Table of distance to the site's neighbours, maximum gap near the Fermi level and change in volume per atom for point defects in crystals that contain carbon

This table holds the distance to the site's neighbours, maximum gap near the Fermi level and change in volume per atom of 6 point defects in crystals that contain carbon. The numbers come from GFN1-xTB calculations run in tblite.

```
crystal  crystal structure                      defect  mean distance to neighbours (Å)  max. gap near the Fermi level (eV)  change in volume (%)
C                  diamond   N-doped, cell of 54 atoms                             1.57                               5.793                 0.443
Si4SnC5              I-4m2  As-doped, cell of 50 atoms                             2.27                               1.786                 2.253
Si5SnC6               P3m1   N-doped, cell of 36 atoms                             1.94                               1.767                -0.508
Si7SnC8              F-43m                    3.12% As                             2.27                               1.696                 1.917
SiC                   R-3m   P-doped, cell of 28 atoms                             1.90                               0.925                -1.210
Si5PbC6               P3m1  Sb-doped, cell of 36 atoms                             2.26                               0.868                 1.599
```

Plot distance to the site's neighbours against maximum gap near the Fermi level for these crystals. The points show no clear pattern. The maximum gap near the Fermi level spans from 0.868 eV for Sb-doped Si5PbC6 to 5.793 eV for N-doped C.